**Crystals of space group Fmm2 compared by band gaps**

For 6 crystals of space group Fmm2 we calculated band gaps with PBE, using GPAW 26.7.0 with local orbitals, and collected the results in the table. The mean atomic mass needs no calculation, since the formula already fixes it.

| crystal | band gap (eV) | mean atomic mass (u) |
|---|---|---|
| Cs2Ag2IBr5 | 0.0 | 100.80 |
| Cs2Au2IBr5 | 0.6 | 118.62 |
| Zn2Cd2Se3S | 0.8 | 78.07 |
| Cs2AgAuI3Cl3 | 0.9 | 105.77 |
| Zn2Cd2SeS3 | 1.1 | 66.34 |
| MgZnCd2Se2S2 | 1.2 | 67.07 |

The band gap and the mean atomic mass tend to move in opposite directions: a larger band gap usually comes with a lower mean atomic mass. Cs2Au2IBr5 and Cs2Ag2IBr5 go against this. The band gap is 0.6 eV for Cs2Au2IBr5 and 0.0 eV for Cs2Ag2IBr5, while the mean atomic mass is 118.62 u for Cs2Au2IBr5 and 100.80 u for Cs2Ag2IBr5, so Cs2Au2IBr5 has the higher mean atomic mass despite its larger band gap.